# Films with (10-10) faces: calculated surface energy and mean nearest-neighbour distance

The following table summarizes the surface energy and mean nearest-neighbour distance calculated for 11 films with (10-10) faces, where every calculation used PBE in GPAW 26.7.0.

```
crystal         crystal structure    film  surface energy (J/m²)  mean nearest-neighbour distance (Å)
InP(10-10)               wurtzite   7.3 Å                  0.500                                2.519
Pt2Ge(10-10)                P-62m  11.9 Å                  1.242                                2.501
NbC(10-10)               P6_3/mmc   9.6 Å                  2.016                                2.111
CoRh(10-10)                  R-3m   6.1 Å                  2.192                                2.505
CuSe(10-10)             NiAs type  10.1 Å                  0.401                                2.552
InSb(10-10)              wurtzite   4.0 Å                  0.278                                2.842
AlN(10-10)               wurtzite  13.6 Å                  2.139                                1.864
Li3YBi2(10-10)              P-3m1   4.0 Å                  0.792                                2.893
CaMgS2(10-10)                R-3m   6.7 Å                  0.881                                2.509
Fe2Si(10-10)                P-3m1   6.8 Å                  2.131                                2.368
InAlN2(10-10)                R-3m   3.6 Å                  1.719                                1.876
```

In general, a higher surface energy goes along with a smaller mean nearest-neighbour distance in this set. For CoRh(10-10) and InAlN2(10-10) the tendency does not hold. With 2.192 J/m², the surface energy of CoRh(10-10) is higher than the 1.719 J/m² of InAlN2(10-10), yet its mean nearest-neighbour distance, 2.505 Å, is larger than 1.876 Å. The largest mean nearest-neighbour distance in the table is found for Li3YBi2(10-10), at 2.893 Å, and the smallest for AlN(10-10), at 1.864 Å. While the surface energy hardly differs between AlN(10-10) (2.139 J/m²) and Fe2Si(10-10) (2.131 J/m²), the mean nearest-neighbour distance does, being 1.864 Å for the former and 2.368 Å for the latter.